**Calculated lattice parameter a and bulk modulus of crystals of the CsCl type**

Calculations with PBEsol, carried out in the unnamed plane-wave code, provided the lattice parameter a and bulk modulus of the 11 crystals of the CsCl type given in the table.

```
crystal  a (Å)  bulk modulus (GPa)
VMo      3.036              243.72
NbMo     3.195              232.69
ZrRu     3.232              198.98
AlCo     2.823              194.23
AlNi     2.862              173.37
FeSn     3.084              162.39
HfCu     3.196              138.32
LuAu     3.478              107.16
ScAl     3.345               81.32
LaAg     3.753               57.63
MgSc     3.563               51.72
```

Of the crystals listed, VMo has the highest bulk modulus (243.72 GPa) and MgSc the lowest bulk modulus (51.72 GPa). In general, a higher bulk modulus is accompanied by a smaller lattice parameter a. An exception to this trend is NbMo: its bulk modulus is higher than that of AlNi (232.69 GPa vs 173.37 GPa), yet its lattice parameter a is larger (3.195 Å vs 2.862 Å).